This table holds calculated volume per atom and density for 13 crystals of two elements. The method was r2SCAN, run in VASP.

| crystal | volume per atom (Å³) | density (g/cm³) |
|---|---|---|
| MoN (P6_3mc) | 10.09 | 9.05 |
| FeSi3 (Fm-3m) | 11.91 | 4.88 |
| Nb2O5 (C2/c) | 12.07 | 5.22 |
| RhRu5 (C2/m) | 13.63 | 12.35 |
| NaH (rock salt) | 13.77 | 1.45 |
| FePt (CsCl type) | 14.19 | 14.68 |
| Si11Ge (C222) | 15.49 | 3.41 |
| TiMo4 (R-3m) | 16.19 | 8.86 |
| HfW (P4/mmm) | 18.52 | 16.24 |
| RhSn (NiAs type) | 19.00 | 9.68 |
| LaSi2 (P6/mmm) | 21.63 | 4.99 |
| SiGe3 (R3m) | 22.13 | 4.61 |
| BaS (P6_3/mmc) | 40.00 | 3.52 |

The volume per atom and the density are not clearly related here. Density is the mean atomic mass divided by the volume per atom. With mass in u and volume in Å³, multiplying by 1.6605 gives g/cm³.